Listed here are the mean nearest-neighbour distance and density of 13 crystals that contain tin, each value calculated with MACE-MPA-0 in MACE.

| crystal | structure | mean nearest-neighbour distance (Å) | density (g/cm³) |
|---|---|---|---|
| Ti4GaSn | P-6m2 | 2.7029 | 6.1 |
| HfSn3O8 | C2 | 1.9552 | 3.6 |
| HfCd2Cu4SnS8 | Amm2 | 2.3750 | 4.9 |
| Ni2AuSn | Heusler | 2.6775 | 12.2 |
| HfSn3O8 | P3m1 | 1.9365 | 3.1 |
| Mg2SnO3 | P-3m1 | 2.2090 | 5.1 |
| SnSbO4 | I-4m2 | 2.1093 | 5.6 |
| Sn2Sb2O7 | P2_1/c | 1.9735 | 4.4 |
| Mg3Hf4SnO12 | Im-3 | 2.1111 | 7.5 |
| Ba2SrZrSn2O9 | P3m1 | 2.2461 | 6.3 |
| SnPb | CsCl type | 3.3749 | 9.1 |
| InCu2Au2Sn | I4mm | 2.7210 | 11.2 |
| MgSi2SnO6 | C2/c | 1.7531 | 4.0 |

The mean nearest-neighbour distance of SnPb, 3.3749 Å, is the largest in the table, and that of MgSi2SnO6, 1.7531 Å, is the smallest. Where the mean nearest-neighbour distance is larger, the density tends to be higher too. I note HfCd2Cu4SnS8 and Mg3Hf4SnO12 as one departure from the rule. The mean nearest-neighbour distance of HfCd2Cu4SnS8 (2.3750 Å) is larger than that of Mg3Hf4SnO12 (2.1111 Å), and still its density, 4.9 g/cm³, is lower than 7.5 g/cm³.